### Longitudinal speed of sound, volume per atom, Debye temperature and shear modulus of crystals that contain oxygen

The table below lists the longitudinal speed of sound, volume per atom, Debye temperature and shear modulus of 9 crystals that contain oxygen, all calculated with PET-OMAD-S in UPET.

<table>
<tr><th>crystal</th><th>longitudinal speed of sound (km/s)</th><th>volume per atom (Å³)</th><th>elastic Debye temperature (K)</th><th>shear modulus (GPa)</th></tr>
<tr><td>TiSi3O8 (Pmmm)</td><td>10.772</td><td>8.514</td><td>1015.98</td><td>166.85</td></tr>
<tr><td>AlBO3 (R-3c)</td><td>10.315</td><td>7.941</td><td>1007.51</td><td>133.24</td></tr>
<tr><td>W2SiGeO8 (Pmmm)</td><td>7.195</td><td>10.042</td><td>611.07</td><td>129.79</td></tr>
<tr><td>ReMoO6 (P6/mmm)</td><td>7.767</td><td>14.691</td><td>608.53</td><td>108.75</td></tr>
<tr><td>Ba2HfTiO6 (Fm-3m)</td><td>6.395</td><td>13.389</td><td>519.82</td><td>103.49</td></tr>
<tr><td>HfWO4 (P-1)</td><td>5.849</td><td>10.790</td><td>456.58</td><td>100.21</td></tr>
<tr><td>SrHfO3 (cubic perovskite)</td><td>6.295</td><td>13.750</td><td>499.14</td><td>99.22</td></tr>
<tr><td>Li3In2CoO6 (C2/m)</td><td>5.588</td><td>9.968</td><td>466.16</td><td>51.30</td></tr>
<tr><td>ScVO4 (Cmcm)</td><td>6.524</td><td>12.931</td><td>519.35</td><td>46.37</td></tr>
</table>

A higher Debye temperature tended to go with a higher longitudinal speed of sound in this set. W2SiGeO8 did not follow this tendency. Its Debye temperature was higher than that of ReMoO6 (611.07 K against 608.53 K), yet its longitudinal speed of sound was lower, at 7.195 km/s against 7.767 km/s.